**Calculated band gap and mean nearest-neighbour distance of films with (11-20) faces**

The band gap and mean nearest-neighbour distance listed here for 11 films with (11-20) faces are calculated values (PBE, the unnamed code).

```
crystal,crystal structure,film,band gap (eV),mean nearest-neighbour distance (Å)
Zn2SeS(11-20),P3m1,5.9 Å,2.35,2.34
InTlP2(11-20),R3m,4.3 Å,1.38,2.54
ScInCdO4(11-20),R3m,5.2 Å,1.32,2.06
ScInN2(11-20),–,"7 Å, Sc at the surface",1.32,2.07
CaTiTeO2(11-20),P3m1,5.5 Å,0.81,2.12
GeSnTeSe(11-20),R3m,19.1 Å,0.52,2.76
Ga5As2P3(11-20),R3m,5.9 Å,0.45,2.39
WSiC2(11-20),P6_3mc,7.8 Å,0.00,1.90
LaY(11-20),R3m,7.4 Å,0.00,3.50
CaEu(11-20),WC type,5.8 Å,0.00,3.79
Nb2WCN2(11-20),P3m1,8.8 Å,0.00,2.14
```

Of all entries, CaEu(11-20) reaches the largest mean nearest-neighbour distance, 3.79 Å, while WSiC2(11-20) has the smallest mean nearest-neighbour distance, 1.90 Å. Here the mean nearest-neighbour distance gives no clear indication of the band gap.